The table lists the substitution energy and gap between filled and empty levels of 6 point defects in crystals that contain oxygen. All values were calculated with PBEsol in VASP.

| crystal | crystal structure | defect | substitution energy (eV) | gap between filled and empty levels (eV) |
|---|---|---|---|---|
| ZrO2 | P4_2/nmc | Re-doped, cell of 48 atoms | 8.43 | 0.00 |
| SiO2 | rutile | F-doped, cell of 24 atoms | 4.55 | 0.00 |
| In2PO5 | P-1 | N-doped, cell of 32 atoms | 4.36 | 0.33 |
| Sr2ZrSnO6 | I4/m | Pb-doped, cell of 30 atoms | 4.22 | 3.71 |
| Mg2TiGeO6 | R3 | Si-doped, cell of 40 atoms | 1.05 | 3.37 |
| Hf2SiSnO8 | I-4m2 | Zr-doped, cell of 24 atoms | 0.32 | 3.49 |

The substitution energy and the gap between filled and empty levels tend to move in opposite directions. A higher substitution energy usually comes with a smaller gap between filled and empty levels. An exception: Pb-doped Sr2ZrSnO6 has a higher substitution energy than Si-doped Mg2TiGeO6 (4.22 eV against 1.05 eV). Its gap between filled and empty levels is larger all the same (3.71 eV against 3.37 eV).